I calculated the volume per atom, density and formation energy of 9 crystals of space group Pm-3m that contain nitrogen with PBEsol, using VASP, and put the results in the table below. The mean atomic mass isn't a calculated result. It follows directly from the formula.

| crystal | volume per atom (Å³) | density (g/cm³) | mean atomic mass (u) | formation energy (eV/atom) |
|---|---|---|---|---|
| Pb3PN | 23.55 | 9.4 | 133.3 | 0.5979 |
| Cr3CuN | 10.48 | 7.4 | 46.7 | -0.1562 |
| Cr4CN3 | 8.25 | 6.6 | 32.8 | -0.3548 |
| La4As3N | 26.26 | 6.3 | 99.3 | -1.2630 |
| Y3GaN4 | 13.49 | 6.0 | 49.1 | -1.3090 |
| Ti4CN3 | 9.44 | 5.4 | 30.7 | -1.7189 |
| Zr4CN3 | 12.03 | 7.2 | 52.4 | -1.7423 |
| Zr3NbN4 | 11.46 | 7.7 | 52.8 | -1.7691 |
| Hf4CN3 | 11.53 | 13.8 | 96.0 | -1.7868 |

Crystals with a higher mean atomic mass mostly have a larger volume per atom as well, though not in every case. One case that doesn't fit is Zr3NbN4 compared with Y3GaN4. The mean atomic mass of Zr3NbN4 is 52.8 u and that of Y3GaN4 is 49.1 u, but the volume per atom of Zr3NbN4 (11.46 Å³) is smaller than the 13.49 Å³ of Y3GaN4. Replacing one element by the next one down its group (Ti4CN3 9.44 Å³, Zr4CN3 12.03 Å³, Hf4CN3 11.53 Å³) doesn't shift the volume per atom the same way every time.